# Computed Poisson's ratio, longitudinal speed of sound, transverse speed of sound and shear modulus for crystals that contain vanadium

We tabulate the Poisson's ratio, longitudinal speed of sound, transverse speed of sound and shear modulus for 8 crystals that contain vanadium. Every entry was calculated. The method is PET-OMat-S, and the program is UPET 0.3.1.

| crystal | structure | Poisson's ratio | longitudinal speed of sound (km/s) | transverse speed of sound (km/s) | shear modulus (GPa) |
|---|---|---|---|---|---|
| Zr2Ti2VN5 | R3m | 0.26 | 8.273 | 4.68 | 138.9 |
| TiVMnFe | P4mm | 0.29 | 6.810 | 3.68 | 95.3 |
| ZrV2MoSi4 | Pmm2 | 0.35 | 6.254 | 3.03 | 51.0 |
| Ti2VMn4W | R-3m | 0.30 | 6.141 | 3.26 | 94.4 |
| BaSrVSbO6 | F-43m | 0.34 | 6.048 | 2.95 | 53.1 |
| VWGe4 | Pmc2_1 | 0.23 | 5.434 | 3.22 | 95.5 |
| Ta2VMo3 | P4/mmm | 0.39 | 4.882 | 2.06 | 51.3 |
| LuVHg | I4mm | 0.35 | 3.088 | 1.48 | 24.0 |

The longitudinal speed of sound ranges from 3.088 km/s to 8.273 km/s. The low end is LuVHg. The high end is Zr2Ti2VN5. Crystals with a higher longitudinal speed of sound mostly have a higher transverse speed of sound as well. This is a tendency, not a strict rule. An exception: ZrV2MoSi4 has a longitudinal speed of sound of 6.254 km/s, above the 6.141 km/s of Ti2VMn4W. Its transverse speed of sound, 3.03 km/s, is lower than the 3.26 km/s of Ti2VMn4W. The mean longitudinal speed of sound is 7.075 km/s for the 3 crystals that contain titanium. It is 5.141 km/s for the others.